## Table of density, lattice parameter c and volume per atom for crystals of space group I4/mmm that contain oxygen

The table below holds the density, lattice parameter c and volume per atom for 9 crystals of space group I4/mmm that contain oxygen. All values are computed with PBE+D3(BJ) in the unnamed code.

```
crystal        density (g/cm³)   c (Å)  volume per atom (Å³)
Sr2CaCu2Bi2O8              6.9  30.967                 14.32
Sr2CdFe2Sb2O8              6.2  30.928                 13.87
Sr2ZnFe2Sb2O8              6.0  30.133                 13.46
Sr2MgFe2Sb2O8              5.6  30.081                 13.39
Sr2CaCu2Sb2O8              5.6  30.761                 14.11
Sr2CaFe2Sb2O8              5.6  30.755                 13.81
Sr2CaZn2Sb2O8              5.6  29.649                 14.31
Sr3Fe2Br2O5                5.2  25.608                 16.37
Sr2CaCu2As2O8              5.1  29.153                 13.40
```

Crystals with a larger lattice parameter c mostly have a higher density as well. This does not hold for Sr2CaCu2Sb2O8 and Sr2ZnFe2Sb2O8: Sr2CaCu2Sb2O8 has the larger lattice parameter c of the two, 30.761 Å against 30.133 Å, and still the lower density, 5.6 g/cm³ against 6.0 g/cm³. Of all the crystals here, Sr2CaCu2Bi2O8 has the highest density (6.9 g/cm³) and Sr2CaCu2As2O8 the lowest density (5.1 g/cm³). Replacing one element by the next one down its group raises the density each time: Sr2CaCu2As2O8 5.1 g/cm³, Sr2CaCu2Sb2O8 5.6 g/cm³, Sr2CaCu2Bi2O8 6.9 g/cm³.